The following table gives the band gap, volume per atom and density of 6 crystals that contain yttrium, as calculated in SIESTA with PBEsol. The mean atomic mass column follows from the chemical formula and does not depend on the calculations.

```
crystal           band gap (eV)  volume per atom (Å³)  density (g/cm³)  mean atomic mass (u)
Cs2KYCl6 (Fm-3m)          5.088                33.586              3.0                  60.7
YTlTe2 (R-3m)             0.382                33.330              6.8                 137.1
YSb (NiAs type)           0.000                29.616              5.9                 105.3
YAuS2 (R-3m)              1.693                26.108              5.6                  87.5
Y2SbP (P4/mmm)            0.000                25.541              5.4                  82.6
YCu4Pt (F-43m)            0.000                14.021             10.6                  89.7
```

The volume per atom of Cs2KYCl6 (33.586 Å³) is close to that of YTlTe2 (33.330 Å³), but the band gap is clearly different, at 5.088 eV against 0.382 eV. The volume per atom and the band gap mostly move in the same direction. A crystal with a larger volume per atom usually also has a larger band gap. One exception: YTlTe2 has a larger volume per atom than YAuS2 (33.330 Å³ against 26.108 Å³), while the band gap of YTlTe2 is smaller (0.382 eV against 1.693 eV).